We calculated the densities of states near the Fermi level of 9 crystals of two elements with optB88-vdW, using SIESTA. The results are shown in the table below. These calculations did not relax the structures themselves. The structures had already been relaxed with PBE. The mean atomic mass is given for reference. It follows from the formula and is not something the calculations produce.

| crystal | structure | DOS within 0.2 eV of the Fermi level (states/eV per atom) | mean atomic mass (u) |
|---|---|---|---|
| AlC6 | P6/mmm | 0.252 | 14.1 |
| HfN | rock salt | 0.309 | 96.2 |
| Ag3Pt | P2/m | 0.334 | 129.7 |
| YGa2 | P6/mmm | 0.412 | 76.1 |
| CuPt | R-3m | 0.417 | 129.3 |
| Al5In2 | R-3m | 0.439 | 52.1 |
| AgMo4 | Fmmm | 0.664 | 98.3 |
| FeNi3 | Cu3Au type | 0.746 | 58.0 |
| V2O3 | R-3c | 0.974 | 30.0 |

The density of states near the Fermi level and the mean atomic mass show no clear connection in these results. The density of states near the Fermi level spans a range from 0.252 states/eV per atom for AlC6 up to 0.974 states/eV per atom for V2O3. These are the lowest and highest values in the table. Looking only at the density of states near the Fermi level, we could hardly tell YGa2 (0.412 states/eV per atom) from CuPt (0.417 states/eV per atom). Their mean atomic mass, however, is clearly different, with 76.1 u for YGa2 and 129.3 u for CuPt.